# On the bulk modulus, elastic constant C33, shear modulus and elastic constant C11 of crystals of three elements

The following table gathers calculated bulk modulus, elastic constant C33, shear modulus and elastic constant C11 for 8 crystals of three elements. The calculations were performed in LAMMPS at the EAM level.

\begin{tabular}{lrrrr}
\hline
crystal & bulk modulus (GPa) & C33 (GPa) & shear modulus (GPa) & C11 (GPa) \\
\hline
TaW2Mo2 (I4/mmm) & 269 & 429 & 121.23 & 423.49 \\
Co3PdPt3 (R3) & 246 & 371 & 66.55 & 356.20 \\
FeCoPt2 (I-4m2) & 230 & 247 & 57.95 & 284.62 \\
Ni2PdPt (I-4m2) & 203 & 255 & 52.82 & 233.50 \\
Co2Ni2Pt (R-3m) & 176 & 300 & 61.68 & 274.51 \\
Co3Ni2Pd2 (R3m) & 160 & 270 & 55.69 & 255.04 \\
AlFe2Co3 (P4/mmm) & 152 & 177 & 62.70 & 195.87 \\
CoCu2Ag3 (P4mm) & 119 & 132 & 32.58 & 160.02 \\
\hline
\end{tabular}

No crystal in the table exceeds TaW2Mo2 in elastic constant C33 (429 GPa), and none falls below CoCu2Ag3 (132 GPa). A higher elastic constant C33 tends to accompany a higher elastic constant C11 in this table. The tendency does not hold for Co3Ni2Pd2 and FeCoPt2. Although the elastic constant C33 of Co3Ni2Pd2 is higher (270 GPa as against 247 GPa), its elastic constant C11 of 255.04 GPa is lower than the 284.62 GPa of FeCoPt2.